### Table of substitution energy and change in volume per atom: fluorine-doped crystals

Listed below are substitution energy and change in volume per atom of 16 fluorine-doped crystals. All values were calculated with PET-MAD-S 1.6 using UPET.

| crystal | crystal structure | defect | substitution energy (eV) | change in volume (%) |
|---|---|---|---|---|
| NbN | NiAs type | F-doped, cell of 36 atoms | 1.1 | 0.9 |
| TaW2N3 | P-6m2 | F-doped, cell of 24 atoms | 0.8 | 3.8 |
| WN | WC type | F-doped, cell of 36 atoms | 0.4 | 2.3 |
| ZrHfN2 | P4/mmm | F-doped, cell of 32 atoms | 0.4 | 1.0 |
| ZrN | rock salt | F-doped, cell of 32 atoms | 0.0 | 1.0 |
| Zr3NbN4 | Cmmm | F-doped, cell of 32 atoms | 0.0 | 1.0 |
| Hf2HC | R-3m | F-doped, cell of 28 atoms | -0.1 | 1.0 |
| Ti3CN2 | C2/m | F-doped, cell of 36 atoms | -0.8 | 0.9 |
| Nb4WCN4 | P3m1 | F-doped, cell of 40 atoms | -1.1 | 0.1 |
| Ti2C | R-3m | F-doped, cell of 36 atoms | -1.2 | -0.2 |
| TaNb2CN2 | P3m1 | F-doped, cell of 24 atoms | -1.5 | 0.3 |
| TiMoCN | P3m1 | F-doped, cell of 32 atoms | -2.7 | 0.6 |
| TiSn3Se4S4 | Cm | F-doped, cell of 24 atoms | -2.8 | 0.6 |
| Zr4HfC2N3 | R3m | F-doped, cell of 30 atoms | -2.9 | 0.3 |
| Zr3HfCN3 | P3m1 | F-doped, cell of 32 atoms | -3.0 | 0.2 |
| HfC | rock salt | F-doped, cell of 32 atoms | -3.5 | 0.5 |

Broadly, substitution energy rises with change in volume per atom. The tendency fails for F-doped HfC and F-doped Ti2C: change in volume per atom 0.5 % against -0.2 %, substitution energy -3.5 eV against -1.2 eV. The crystal with the larger change in volume per atom, F-doped HfC, has the lower substitution energy. F-doped TiSn3Se4S4 and F-doped Nb4WCN4 are also an exception: F-doped TiSn3Se4S4 has the larger change in volume per atom (0.6 % against 0.1 %), yet its substitution energy is lower (-2.8 eV against -1.1 eV). Of all entries, F-doped NbN has the highest substitution energy (1.1 eV) and F-doped HfC the lowest (-3.5 eV).

Energies are given for neutral defects, with the pure elements as the source and sink of atoms.